# Table of defect formation energy and density of states near the Fermi level for point defects in crystals that contain germanium

Consider 17 point defects in crystals that contain germanium. For each of them, defect formation energy and density of states near the Fermi level were calculated with LDA, using VASP, and the results are collected in the table.

```
crystal     crystal structure                                                                                 defect  defect formation energy (eV)  DOS within 0.4 eV of the Fermi level (states/eV per atom)
SiGe6Sn                  P3m1                                                    Ge-on-Sn antisite, cell of 32 atoms                        -0.229                                                      0.077
Ge2Sn                    P3m1                                      Ge-on-Sn antisite (site 2 of 2), cell of 24 atoms                         0.135                                                      0.091
Si4Ge2SnC3                R3m                                      Ge-on-Si antisite (site 2 of 4), cell of 30 atoms                         0.255                                                      0.133
GeSn3                    P2/m                            Ge-on-Sn antisite (next to 2 Ge and 2 Sn), cell of 32 atoms                         0.075                                                      0.135
Ge3Sn                   P-4m2                                                      Li interstitial, cell of 33 atoms                        -0.245                                                      0.136
SiGe7Sn4                 P3m1                                      Sn-on-Ge antisite (site 1 of 7), cell of 36 atoms                         0.290                                                      0.157
Si2GeC                    R3m                                                       F interstitial, cell of 29 atoms                        -4.111                                                      0.183
Ge3C                     P3m1                                                            C vacancy, cell of 35 atoms                        -0.975                                                      0.186
SiGe10Sn                   Pm                                            Ge vacancy (site 7 of 10), cell of 23 atoms                         1.863                                                      0.200
Si2Ge5C                  P3m1  Si vacancy (next to 4 Ge), −0.5% biaxial strain in the (0001) plane, cell of 31 atoms                         1.638                                                      0.210
PdPtSiGe                   Pm                             Ge vacancy (next to 4 Pd, 2 Pt and 2 Si), cell of 31 atoms                         1.106                                                      0.251
MoSiGe                   I4mm                                                    Ge-on-Mo antisite, cell of 27 atoms                         4.817                                                      0.272
CuGeAs           half-Heusler                                                    As-on-Cu antisite, cell of 24 atoms                         1.446                                                      0.329
Sc4Co7Ge6               Im-3m                                      Sc-on-Co antisite (6-fold site), cell of 34 atoms                         1.838                                                      0.686
Co2NiGe2                 P3m1                                                       B interstitial, cell of 31 atoms                         0.270                                                      0.786
Y2Ti2SiGe                P4mm                       Ti-on-Y antisite (next to 1 Ge, 4 Si and 4 Ti), cell of 24 atoms                         0.691                                                      1.022
LaCo2Ge                  R-3m                                                           La vacancy, cell of 31 atoms                         4.160                                                      1.051
```

Next, set defect formation energy against density of states near the Fermi level. On the whole, the crystals with a higher defect formation energy are those with a higher density of states near the Fermi level. Against the tendency, the Ge vacancy in SiGe10Sn combines a higher defect formation energy than the B interstitial in Co2NiGe2 (1.863 eV against 0.270 eV) with a density of states near the Fermi level that is lower (0.200 states/eV per atom against 0.786 states/eV per atom). The 4 crystals that contain carbon have a mean defect formation energy of -0.798 eV. The others average 1.247 eV.